I ran AM05 calculations in VASP 6.6.1 for 6 crystals with the fluorite structure. The table gives their maximum zone-centre phonon frequency without LO shift, density of states near the Fermi level, volume per atom and minimum optical phonon frequency.

```json
[
  {"crystal": "LuH2", "max. phonon at Γ, no LO shift (cm⁻¹)": 1200.69, "DOS within 0.2 eV of the Fermi level (states/eV per atom)": 0.2, "volume per atom (Å³)": 10.22, "min. optical phonon at Γ (cm⁻¹)": 998.32},
  {"crystal": "CoSi2", "max. phonon at Γ, no LO shift (cm⁻¹)": 349.65, "DOS within 0.2 eV of the Fermi level (states/eV per atom)": 0.3, "volume per atom (Å³)": 12.43, "min. optical phonon at Γ (cm⁻¹)": 346.27},
  {"crystal": "NiSi2", "max. phonon at Γ, no LO shift (cm⁻¹)": 336.27, "DOS within 0.2 eV of the Fermi level (states/eV per atom)": 0.3, "volume per atom (Å³)": 12.96, "min. optical phonon at Γ (cm⁻¹)": 316.36},
  {"crystal": "TiSi2", "max. phonon at Γ, no LO shift (cm⁻¹)": 314.84, "DOS within 0.2 eV of the Fermi level (states/eV per atom)": 1.1, "volume per atom (Å³)": 16.80, "min. optical phonon at Γ (cm⁻¹)": 191.19},
  {"crystal": "RuSi2", "max. phonon at Γ, no LO shift (cm⁻¹)": 273.06, "DOS within 0.2 eV of the Fermi level (states/eV per atom)": 0.7, "volume per atom (Å³)": 14.82, "min. optical phonon at Γ (cm⁻¹)": 272.00},
  {"crystal": "LuBr2", "max. phonon at Γ, no LO shift (cm⁻¹)": 157.82, "DOS within 0.2 eV of the Fermi level (states/eV per atom)": 0.9, "volume per atom (Å³)": 26.34, "min. optical phonon at Γ (cm⁻¹)": 108.02}
]
```

For volume per atom, LuBr2 is at the top with 26.34 Å³. LuH2 is at the bottom with 10.22 Å³. Minimum optical phonon frequency and volume per atom put the crystals in opposite orders. Not a single one is out of place.